# Calculated volumes per atom for a set of crystals of space group P4mm

GPAW calculations with PBEsol give the volumes per atom of the 14 crystals of space group P4mm listed here. Mean atomic masses derive from the chemical formulas, not from the calculations.

\begin{tabular}{lrr}
\hline
crystal & volume per atom (Å³) & mean atomic mass (u) \\
\hline
Al6CoRhRu4 & 12.9 & 60.67 \\
GeSnTeS & 26.0 & 87.75 \\
ZnCu & 12.5 & 64.46 \\
Li2PbSbP & 22.8 & 74.76 \\
ScNiO3 & 10.4 & 30.33 \\
ZnSn2Pb3Te6 & 30.9 & 140.83 \\
CoNiSiGe & 11.9 & 54.59 \\
TiTaMo2 & 16.0 & 105.18 \\
CdCu & 15.5 & 87.98 \\
LiLaAg4Ge4 & 20.2 & 86.78 \\
BaCaTi2O6 & 12.1 & 36.91 \\
W3MoO12 & 13.9 & 52.47 \\
TiCoCu2 & 12.1 & 58.47 \\
Ga4NiCu4Ir & 12.9 & 78.40 \\
\hline
\end{tabular}

ZnSn2Pb3Te6 has the largest volume per atom (30.9 Å³), ScNiO3 the smallest (10.4 Å³). Where the mean atomic mass is higher, the volume per atom is usually larger too. The trend does not hold for ZnCu and W3MoO12: with a higher mean atomic mass (64.46 u against 52.47 u), ZnCu has a smaller volume per atom (12.5 Å³ against 13.9 Å³). CdCu and Li2PbSbP also deviate, since CdCu has the higher mean atomic mass (87.98 u vs. 74.76 u) but the smaller volume per atom (15.5 Å³ vs. 22.8 Å³). Averaged over the 3 crystals that contain nickel, the volume per atom is 11.7 Å³. The remaining crystals average 17.7 Å³.